## Crystals of space group I-4: formation energy, c-axis lattice thermal conductivity at 300 K and minimum direct gap

We consider 6 crystals of space group I-4. Their formation energy, c-axis lattice thermal conductivity at 300 K and minimum direct gap, given in the table, are results of r2SCAN calculations carried out in the unnamed code.

```
crystal,formation energy (eV/atom),c-axis lattice thermal conductivity at 300 K (W/(m K)),minimum direct gap (eV)
Zn2GeSnAs4,-0.24,16,0.476
Al4GaSb5,-0.26,40,1.678
ZnCu2GeSe4,-0.44,7,0.311
GaCuHg2S4,-0.48,1,0.178
HfSnS4,-0.93,2,2.053
HfTiGe2O8,-2.63,4,3.060
```

In most cases, the crystals whose formation energy is higher are also those whose c-axis lattice thermal conductivity at 300 K is higher. The tendency does not hold in every case. Compare GaCuHg2S4 and HfTiGe2O8: the former has the higher formation energy (-0.48 eV/atom against -2.63 eV/atom), but its c-axis lattice thermal conductivity at 300 K is lower (1 W/(m K) against 4 W/(m K)). The formation energy is highest for Zn2GeSnAs4, which reaches -0.24 eV/atom, and lowest for HfTiGe2O8, which has -2.63 eV/atom.